Films with (100) faces and their density of states near the Fermi level, work function and surface energy

We calculated the density of states near the Fermi level, work function and surface energy of 14 films with (100) faces with r2SCAN, using VASP, and collected the results in the table.

| crystal | crystal structure | film | DOS within 0.2 eV of the Fermi level (states/eV per atom) | work function (eV) | surface energy (J/m²) |
|---|---|---|---|---|---|
| Ba2Cu3O5(100) | Cmmm | 5.9 Å | 0.273 | 3.537 | 0.749 |
| Zr2WSi2(100) | P4/mbm | 10.0 Å | 0.760 | 3.906 | 2.655 |
| NbW2Mo3(100) | C2/m | 4.7 Å | 1.183 | 3.998 | 4.060 |
| ThPd2Si2(100) | I4/mmm | 8.4 Å | 0.652 | 4.156 | 1.751 |
| YCu2Si2(100) | I4/mmm | 5.9 Å | 0.506 | 4.230 | 1.778 |
| In4CuAg(100) | I422 | 6.8 Å | 0.422 | 4.247 | 0.523 |
| ZrCoBC(100) | P4/nmm | 10.1 Å | 0.430 | 4.361 | 3.027 |
| KNi2Se2(100) | I4/mmm | 3.9 Å | 0.770 | 4.456 | 0.350 |
| NiPtGe2(100) | Pmn2_1 | 5.4 Å | 0.523 | 4.653 | 1.381 |
| WGe2(100) | I4/mmm | 8.3 Å | 0.493 | 4.849 | 2.040 |
| Al3Ru4Mo(100) | I4/mmm | 10.6 Å | 0.607 | 4.883 | 2.639 |
| PaSb2(100) | P4/nmm | 4.3 Å | 0.994 | 4.934 | 0.891 |
| TiAu4(100) | I4/m | 9.7 Å | 0.588 | 5.043 | 1.627 |
| Cu2Pt(100) | I4/mmm | 5.5 Å | 0.608 | 5.215 | 1.833 |

Sorting by work function does not sort the crystals by density of states near the Fermi level in any clear way, so the two seem unrelated in this table. Take the 3 crystals that contain silicon. Their mean work function is 4.097 eV, against 4.561 eV for the others. The work function ranges from 3.537 eV for Ba2Cu3O5(100) up to 5.215 eV for Cu2Pt(100).